This section turns to 13 films with (11-20) faces that contain phosphorus, whose electron affinity, ionisation energy and band gap were computed with PW91 as implemented in GPAW and are listed in the table that follows. The calculations start from crystal structures that had already been relaxed with PBEsol.

| crystal | crystal structure | film | electron affinity (eV) | ionisation energy (eV) | band gap (eV) |
|---|---|---|---|---|---|
| Ga2PN(11-20) | P3m1 | 3.5 Å | 3.196 | 5.51 | 2.3 |
| GaInBP3(11-20) | P3m1 | 3.7 Å | 3.698 | 5.38 | 1.7 |
| GaInAsP(11-20) | P3m1 | 8.1 Å | 3.674 | 5.23 | 1.6 |
| AlInP2(11-20) | P3m1 | 18.0 Å | 3.977 | 5.29 | 1.3 |
| GaIn2As2P(11-20) | P3m1 | 8.3 Å | 3.960 | 5.07 | 1.1 |
| In3AsP2(11-20) | P3m1 | 10.5 Å | 4.124 | 5.09 | 1.0 |
| Al2SbP(11-20) | R3m | 8.2 Å | 4.101 | 5.03 | 0.9 |
| GaInSbP(11-20) | R3m | 8.4 Å | 3.802 | 4.71 | 0.9 |
| Ga2InAs2P(11-20) | P3m1 | 6.1 Å | 4.749 | 5.17 | 0.4 |
| Al2GaAsP2(11-20) | P3m1 | 5.9 Å | 5.092 | 5.50 | 0.4 |
| Zn2Si2Sb2AsP(11-20) | – | 8 Å, P at the surface | 4.599 | 4.99 | 0.4 |
| Al2AsP(11-20) | R3m | 5.9 Å | 5.033 | 5.34 | 0.3 |
| Ga2AsP(11-20) | R3m | 5.9 Å | 4.846 | 5.15 | 0.3 |

- Within this set, Al2GaAsP2(11-20) has the largest electron affinity, at 5.092 eV, whereas Ga2PN(11-20) has the smallest electron affinity, at 3.196 eV.
- On the whole, crystals with a larger band gap tend to have a smaller electron affinity, although the tendency is not without exceptions.
- AlInP2(11-20) runs against this tendency: its band gap of 1.3 eV is larger than that of GaInSbP(11-20) (0.9 eV), yet its electron affinity, 3.977 eV, is larger than the 3.802 eV found for GaInSbP(11-20).
- Another case runs against the trend. Although the band gap of Al2GaAsP2(11-20) is larger than that of Ga2AsP(11-20) (0.4 eV versus 0.3 eV), the electron affinity of Al2GaAsP2(11-20) is larger, at 5.092 eV compared with 4.846 eV.
- Averaging the electron affinity separately gives 4.510 eV for the 8 crystals that contain arsenic and 3.755 eV for the rest of the table.